## Density of states near the Fermi level, formation energy and mean nearest-neighbour distance for a set of crystals of four elements

For 10 crystals of four elements, we collect here the density of states near the Fermi level, formation energy and mean nearest-neighbour distance as obtained from PBE calculations carried out in GPAW. A calculation of this type cannot tell us whether each crystal is possible to make. Some of those listed have only been described on paper.

```
crystal             DOS within 0.2 eV of the Fermi level (states/eV per atom)  formation energy (eV/atom)  mean nearest-neighbour distance (Å)
InTlAsCl (Fmmm)                                                          0.18                       -0.37                               2.8469
Cd2Sn2TeS3 (Pmmm)                                                        0.20                       -0.37                               2.8454
NiCuAgSn (Pmn2_1)                                                        0.44                        0.01                               2.6806
CuAgGeTe3 (Cm)                                                           0.21                       -0.10                               2.6222
K2FeCuCl6 (P4/mmm)                                                       0.39                       -1.21                               2.6159
Ti2VWSi4 (Pmm2)                                                          0.52                       -0.35                               2.5745
Hf2TiNiSi4 (Pm)                                                          0.53                       -0.56                               2.4813
AlBSbAs (Pmm2)                                                           0.06                        0.16                               2.3090
ZrHf2C2N (P3m1)                                                          0.17                       -1.28                               2.2989
TaGaGeC (P3m1)                                                           0.42                        0.27                               2.2190
```

The formation energy ranges from -1.28 eV/atom for ZrHf2C2N to 0.27 eV/atom for TaGaGeC. For these crystals, the mean nearest-neighbour distance and the formation energy appear to vary independently of one another. A similar mean nearest-neighbour distance does not guarantee a similar formation energy. For AlBSbAs and ZrHf2C2N, the mean nearest-neighbour distances are 2.3090 Å and 2.2989 Å, while the formation energies are 0.16 eV/atom and -1.28 eV/atom.